Calculated Young's modulus, density and bulk modulus for crystals of four elements

The table contains 13 crystals of four elements together with their Young's modulus, density and bulk modulus, which were calculated with PET-MAD-S 1.6 in UPET.

| crystal | structure | Young's modulus (GPa) | density (g/cm³) | bulk modulus (GPa) |
|---|---|---|---|---|
| Mg3CdSeS3 | Pmm2 | 52 | 3.102 | 56.03 |
| Ca4ScNbSe8 | C2/m | 51 | 4.084 | 49.25 |
| Si5Ge5SnC | Pm | 120 | 4.322 | 81.69 |
| Zn2CdBr4F2 | I4/mmm | 41 | 4.524 | 39.04 |
| Mg2Zn3Te4Se | Imm2 | 52 | 4.756 | 43.52 |
| Sc6Al3InN10 | Pm | 369 | 4.782 | 213.19 |
| AlGa2SbAs2 | Cm | 92 | 4.886 | 60.65 |
| Li4La4SiGe5 | Cm | 95 | 5.335 | 56.93 |
| AlGa2SbN2 | Cm | 149 | 5.723 | 107.60 |
| Nb12Al2GaSn | Fm-3 | 133 | 7.903 | 132.42 |
| ZrHfN2F2 | P-4m2 | 197 | 8.134 | 222.83 |
| TaNbCN | P3 | 397 | 10.506 | 267.69 |
| HfTa2CN2 | P3m1 | 312 | 14.300 | 235.98 |

When the crystals were compared, those with a higher density mostly also had a higher bulk modulus. The trend was broken by Zn2CdBr4F2 and Mg3CdSeS3: although the density of Zn2CdBr4F2 (4.524 g/cm³) was higher than that of Mg3CdSeS3 (3.102 g/cm³), its bulk modulus (39.04 GPa) was lower than that of Mg3CdSeS3 (56.03 GPa). Mg2Zn3Te4Se and Si5Ge5SnC likewise went against the tendency. In our results Mg2Zn3Te4Se showed the higher density (4.756 g/cm³ versus 4.322 g/cm³) together with a lower bulk modulus (43.52 GPa versus 81.69 GPa). For Mg2Zn3Te4Se and Sc6Al3InN10, the density was nearly equal, 4.756 g/cm³ against 4.782 g/cm³, yet the bulk modulus differed clearly, 43.52 GPa against 213.19 GPa. Of all the crystals in the table, HfTa2CN2 had the highest density (14.300 g/cm³), and Mg3CdSeS3 had the lowest density (3.102 g/cm³). The 3 crystals that contain carbon had a mean density of 9.709 g/cm³, while the mean for the remaining crystals was 5.323 g/cm³.